The table lists formation energy, lattice parameter a and density for 20 crystals of space group P3m1 that contain carbon, calculated with rev-vdW-DF2 in VASP 6.6.1. The mean atomic mass follows directly from the composition and is not a calculation result.

```
crystal,mean atomic mass (u),formation energy (eV/atom),a (Å),density (g/cm³)
AlBCO,16.45,-1.225,2.84,2.8
GeAs2CS5,43.87,0.319,3.42,4.0
Ti7SiC8,28.70,0.275,2.99,4.0
Zr2Si4GeC5,35.62,-0.079,3.17,4.5
Si6Ge3Sn2C5,42.74,0.271,3.29,4.6
Nb2Si6Ge3C5,39.52,0.105,3.11,4.6
SiGe3C2,45.00,0.341,3.11,4.8
SiGe7C8,39.54,0.657,2.99,5.1
B2TeC,40.31,0.779,3.07,5.3
GeAs2Se5C,69.93,0.369,3.74,5.6
BaSnCO,71.01,-0.719,3.81,5.7
TaSi3C4,39.16,-0.084,3.14,5.7
Nb2Si3Sn2C3,54.35,0.410,3.14,5.8
SiSn7C8,59.70,1.002,3.21,6.2
Sn2Te5SeC,107.38,0.366,4.12,6.4
GePbCS,80.98,0.404,3.24,7.1
Pb2Te5SeC,127.04,0.375,4.16,7.4
PtSi2SnC2,65.66,-0.056,3.10,8.0
NbSnPbC,107.71,0.294,3.43,8.2
SiPb7C8,98.41,1.393,3.28,9.3
```

Pb2Te5SeC has the largest lattice parameter a, at 4.16 Å. AlBCO has the smallest, at 2.84 Å. Lattice parameter a and mean atomic mass tend to move together here. Crystals with a larger lattice parameter a mostly show a higher mean atomic mass.

The tendency does not hold for Zr2Si4GeC5 compared with PtSi2SnC2. With lattice parameter a values of 3.17 Å and 3.10 Å, their mean atomic masses are 35.62 u and 65.66 u, so the mean atomic mass of Zr2Si4GeC5 is lower. Separating the 3 crystals that contain selenium from the others gives mean lattice parameters a of 4.01 Å and 3.20 Å, respectively. The lattice parameter a of GeAs2CS5 (3.42 Å) is close to that of NbSnPbC (3.43 Å), while their mean atomic masses are 43.87 u and 107.71 u.